For 7 aluminium vacancies, the density of states near the Fermi level, defect formation energy and outward shift of the neighbours were computed with the unnamed code using r2SCAN+rVV10. The values are collected in the table below.

```
crystal      crystal structure                                                      defect  DOS within 0.4 eV of the Fermi level (states/eV per atom)  defect formation energy (eV)  mean outward shift of neighbours (Å)
Al3GaIn2As6               C2/m                  Al vacancy (site 2 of 2), cell of 35 atoms                                                      0.216                           1.2                                  -0.1
Al5Co4Pt                P4/mmm                  Al vacancy (site 1 of 3), cell of 39 atoms                                                      0.384                           3.8                                   0.0
Al5Mo                     R-3c        Al vacancy (next to 9 Al and 3 Mo), cell of 47 atoms                                                      0.190                           1.4                                   0.0
TiNbAl6                   C2/m  Al vacancy (next to 8 Al, 1 Nb and 3 Ti), cell of 23 atoms                                                      0.447                           3.0                                   0.0
TiAl6Mo                   C2/m  Al vacancy (next to 8 Al, 2 Mo and 2 Ti), cell of 23 atoms                                                      0.358                           2.0                                   0.0
Al5NiCu                    R3m                  Al vacancy (site 3 of 5), cell of 27 atoms                                                      0.379                           0.9                                   0.0
Al4CoIr2                  R-3m                 Al vacancy (11-fold site), cell of 27 atoms                                                      0.531                           3.9                                   0.0
```

No crystal in the table exceeds the Al vacancy in Al4CoIr2 in density of states near the Fermi level (0.531 states/eV per atom), and none falls below the Al vacancy in Al5Mo (0.190 states/eV per atom). Where the defect formation energy is higher, the density of states near the Fermi level is usually higher too. A comparison of the Al vacancy in Al5Mo with the Al vacancy in Al5NiCu runs the other way. With 1.4 eV against 0.9 eV, the defect formation energy of the Al vacancy in Al5Mo is higher, while its density of states near the Fermi level, 0.190 states/eV per atom against 0.379 states/eV per atom, is lower. Here the defects carry no charge, and the energies assume that atoms are exchanged with the pure elements.